This table gives calculated values of the volume per atom, maximum atomic spin moment and orbital moment of the most magnetic element for 6 crystals that contain vanadium, obtained with rVV10 in VASP 6.6.1.

<table>
<tr><th>crystal</th><th>structure</th><th>volume per atom (Å³)</th><th>max. spin moment of an atom (μB)</th><th>orbital moment of the most magnetic element (μB)</th></tr>
<tr><td>HfVS4</td><td>P-3m1</td><td>20.39</td><td>1.13</td><td>-0.01</td></tr>
<tr><td>ZrVS4</td><td>P-3m1</td><td>20.50</td><td>1.15</td><td>-0.02</td></tr>
<tr><td>VCrTe4</td><td>P-3m1</td><td>26.73</td><td>2.73</td><td>0.01</td></tr>
<tr><td>TiVS4</td><td>P-3m1</td><td>18.67</td><td>1.00</td><td>-0.01</td></tr>
<tr><td>VTe2</td><td>CdI2 type</td><td>26.73</td><td>1.32</td><td>-0.04</td></tr>
<tr><td>VSnS4</td><td>P-3m1</td><td>20.86</td><td>1.15</td><td>-0.02</td></tr>
</table>

The maximum atomic spin moment ranges from 1.00 μB for TiVS4 to 2.73 μB for VCrTe4. There is a general tendency for the maximum atomic spin moment to be larger where the volume per atom is larger. Replacing one element by the element below it in the same group does not shift the maximum atomic spin moment in a fixed direction: TiVS4 1.00 μB, ZrVS4 1.15 μB, HfVS4 1.13 μB.